The table lists band gaps for 10 crystals of space group I4/mmm that contain nitrogen, calculated with PBE in FLEUR MaX-R8.1. Geometries come from a prior relaxation with PBEsol. The formula alone gives the mean atomic mass. It is not a calculated result.

| crystal | band gap (eV) | mean atomic mass (u) |
|---|---|---|
| Sc3AlN4 | 0.36 | 27.23 |
| Ca2ZnN2 | 0.71 | 34.71 |
| Ti2NbN3 | 0.00 | 38.44 |
| Ti2Nb2C3N | 0.00 | 41.45 |
| Y2Ga3N5 | 0.48 | 45.70 |
| Sr2ZnN2 | 0.86 | 53.73 |
| ZrRu2N3 | 0.00 | 55.90 |
| ZrHf2Ti2N5 | 0.00 | 61.40 |
| Zr3HfN4 | 0.00 | 63.52 |
| Ba2ZnN2 | 0.47 | 73.61 |

Band gap and mean atomic mass show no clear relation in this table. Moving one element down its group does not shift the band gap in one direction: Ca2ZnN2 0.71 eV, Sr2ZnN2 0.86 eV, Ba2ZnN2 0.47 eV. Averaged over the 3 crystals that contain zinc, the band gap is 0.68 eV. Over the others it is 0.12 eV.